## The band gaps of crystals of space group Cmc2_1

For 9 crystals of space group Cmc2_1 we compute the band gaps with AM05, using VASP, and collect the results in the table below. Before these calculations, we relax the crystal structures with r2SCAN. We derive the mean atomic mass from the formula alone, not from the calculations.

\begin{tabular}{lrr}
\hline
crystal & band gap (eV) & mean atomic mass (u) \\
\hline
MgCd2Se3 & 1.21 & 81.0 \\
Ag2SiTe3 & 0.45 & 104.4 \\
Ge2N2O & 2.97 & 37.9 \\
Ag2GeS3 & 0.57 & 64.1 \\
MgZnCd2O4 & 0.65 & 47.3 \\
Ti2N2O & 2.08 & 27.9 \\
MgZn3O4 & 1.39 & 35.6 \\
MgCd3O4 & 0.52 & 53.2 \\
Na2GeS3 & 2.50 & 35.8 \\
\hline
\end{tabular}

Among these crystals, Ge2N2O has the largest band gap, 2.97 eV, and Ag2SiTe3 the smallest, 0.45 eV. The table shows a general tendency for the mean atomic mass to drop as the band gap grows. One exception concerns MgCd2Se3 and MgCd3O4: MgCd2Se3 has the larger band gap, 1.21 eV compared with 0.52 eV, but its mean atomic mass, 81.0 u, is higher than the 53.2 u of MgCd3O4.